# Calculated lattice parameter a and density of crystals of space group P3m1

Below are lattice parameter a and density for 14 crystals of space group P3m1, as obtained from calculations with MEAM in LAMMPS. Mean atomic mass is given for reference and is fixed by the formula of each crystal.

| crystal | a (Å) | density (g/cm³) | mean atomic mass (u) |
|---|---|---|---|
| Si5C | 3.65 | 2.501 | 25.41 |
| Si3C | 3.51 | 2.646 | 24.07 |
| Si5C3 | 3.29 | 2.898 | 22.06 |
| Si7C5 | 3.18 | 3.025 | 21.39 |
| SiC | 3.07 | 3.216 | 20.05 |
| Si2C | 3.04 | 2.972 | 22.73 |
| TiAl | 2.91 | 3.646 | 37.42 |
| CuPt | 2.68 | 15.599 | 129.31 |
| CoPd | 2.67 | 10.501 | 82.68 |
| NiCu | 2.52 | 8.945 | 61.12 |
| CoCu | 2.52 | 8.860 | 61.24 |
| Co4Cu3 | 2.52 | 8.835 | 60.91 |
| Co9Cu5 | 2.51 | 8.825 | 60.58 |
| FeCoNi | 2.51 | 8.499 | 57.82 |

Where the density is higher, the mean atomic mass is usually higher too. SiC and Si5C do not follow this tendency. SiC has the higher density (3.216 g/cm³ against 2.501 g/cm³), but its mean atomic mass is lower (20.05 u against 25.41 u). The lower density of Si5C compared with SiC comes from the volume per atom alone. It is 16.9 Å³ in Si5C and 10.4 Å³ in SiC, which more than compensates for the heavier atoms of Si5C. The comparison of Si7C5 with Si3C runs against the tendency too: density is 3.025 g/cm³ for Si7C5 and 2.646 g/cm³ for Si3C, so Si7C5 has the higher density, but mean atomic mass is 21.39 u for Si7C5 and 24.07 u for Si3C, which makes it lower for Si7C5. Its heavier atoms would make Si3C denser than Si7C5 if both packed equally tightly. They do not: the volume per atom of Si3C is 15.1 Å³, that of Si7C5 11.7 Å³, and this is what makes Si3C the less dense crystal. The highest density in the table belongs to CuPt (15.599 g/cm³), the lowest to Si5C (2.501 g/cm³). The mean density is 2.876 g/cm³ among the 6 crystals that contain carbon and 9.214 g/cm³ among the rest.